This data set holds 13 crystals of three elements with their maximum zone-centre phonon frequency without LO shift, minimum optical phonon frequency, volume per atom and formation energy, all calculated with HSE06 using the unnamed plane-wave code.

| crystal | structure | max. phonon at Γ, no LO shift (cm⁻¹) | min. optical phonon at Γ (cm⁻¹) | volume per atom (Å³) | formation energy (eV/atom) |
|---|---|---|---|---|---|
| InPd2Sn | P4/mmm | 171 | 20.4 | 18.6 | -0.42 |
| MgScCu2 | Heusler | 267 | 92.1 | 16.5 | -0.21 |
| AlNi4Ge3 | Im-3m | 288 | 60.9 | 12.2 | -0.25 |
| CaCuP | P6_3/mmc | 293 | 102.1 | 18.6 | -0.96 |
| Mg2Sc6O | Fm-3m | 346 | 57.1 | 21.0 | -0.67 |
| NiIrSi2 | Pmm2 | 409 | 131.6 | 12.4 | -0.60 |
| AlAuS2 | I-42d | 446 | -36.5 | 20.9 | -0.71 |
| Ti3SbO2 | P-3m1 | 454 | 39.2 | 12.6 | -1.56 |
| Be4CdTe5 | I-4m2 | 522 | 42.5 | 24.6 | -0.48 |
| ZrV2C | Cmcm | 523 | 146.4 | 12.7 | -0.42 |
| TaMo2N3 | R32 | 570 | 167.1 | 10.1 | -0.60 |
| TaCrN | P4/nmm | 611 | 113.6 | 10.9 | -0.55 |
| Hf2TaC3 | I4/mmm | 679 | 143.2 | 11.9 | -0.98 |

The minimum optical phonon frequency ranged from -36.5 cm⁻¹ for AlAuS2 to 167.1 cm⁻¹ for TaMo2N3. In most pairs of crystals, the one with the higher minimum optical phonon frequency had the smaller volume per atom. CaCuP and Ti3SbO2 did not fit this. The minimum optical phonon frequency of CaCuP was higher (102.1 cm⁻¹ against 39.2 cm⁻¹), but its volume per atom, 18.6 Å³, was larger than the 12.6 Å³ of Ti3SbO2.

The table recorded imaginary phonon frequencies as negative values. Their presence meant that the structure, in this form, was not stable.